**Density and elastic constant C11 of crystals that contain antimony**

For 9 crystals that contain antimony, the density and elastic constant C11 given below were obtained from PET-OMat-S calculations performed in UPET.

| crystal | structure | density (g/cm³) | C11 (GPa) |
|---|---|---|---|
| CaFeSbF | P4/nmm | 5.405 | 116.63 |
| Al2Ga2Sb3As | R3m | 4.630 | 95.60 |
| Bi2SbS3 | P-3m1 | 7.131 | 102.14 |
| AlGaIn2Sb4 | P3m1 | 5.068 | 69.20 |
| Ga2B3SbN6 | P3m1 | 5.531 | 317.56 |
| Mg3Sb2 | P-3m1 | 3.959 | 68.42 |
| NbFeSb | half-Heusler | 8.481 | 310.28 |
| Al2GaIn2Sb5 | R3m | 4.893 | 75.49 |
| Ca3Ag3SbAs2 | P-62m | 5.749 | 94.09 |

Crystals with a higher density tend to have a higher elastic constant C11. The tendency does not hold for Bi2SbS3 relative to Ga2B3SbN6: with 7.131 g/cm³ against 5.531 g/cm³, Bi2SbS3 has the higher density, but its elastic constant C11 of 102.14 GPa is lower than that of Ga2B3SbN6, 317.56 GPa. A similar departure occurs for AlGaIn2Sb4 and Al2Ga2Sb3As. Although AlGaIn2Sb4 has the higher density (5.068 g/cm³, compared with 4.630 g/cm³ for Al2Ga2Sb3As), the elastic constant C11 of AlGaIn2Sb4 is lower, at 69.20 GPa against 95.60 GPa.